Here are 8 crystals of space group P-6m2 that contain fluorine. For each one the table gives the band gap, lattice parameter a and density. These are calculated values, from PBE runs in SIESTA 5.4.2.

```
crystal   band gap (eV)  a (Å)  density (g/cm³)
KPbCO3F             3.2  5.386              4.4
KCaCO3F             4.5  5.142              2.5
KCdCO3F             1.8  5.118              3.7
NaZnCO3F            2.0  4.943              3.4
Hg2AsF              0.0  4.568              8.5
HfGaAs2F            0.0  3.952              6.5
HfGaP2F             0.0  3.876              5.6
HfGaN2F             1.5  3.443              7.8
```

Of all the crystals here, KPbCO3F has the largest lattice parameter a: 5.386 Å. At the other end sits HfGaN2F, with 3.443 Å. Compare the lattice parameter a with the band gap. In most cases the crystal whose lattice parameter a is larger also has the larger band gap. Hg2AsF and HfGaN2F break the pattern. With 4.568 Å against 3.443 Å, Hg2AsF has the larger lattice parameter a. Its band gap of 0.0 eV is smaller than the 1.5 eV of HfGaN2F. Look at this series, where one element moves down a group: HfGaN2F 3.443 Å, HfGaP2F 3.876 Å, HfGaAs2F 3.952 Å. The lattice parameter a rises at every step. The mean lattice parameter a is 3.757 Å for the 3 crystals that contain gallium, and 5.031 Å for the rest. Compare KCaCO3F and KCdCO3F. The lattice parameter a is nearly equal, 5.142 Å against 5.118 Å, but the band gap is not: 4.5 eV for KCaCO3F, 1.8 eV for KCdCO3F.

A calculation cannot show that a crystal can be made. Some of those listed exist only on paper.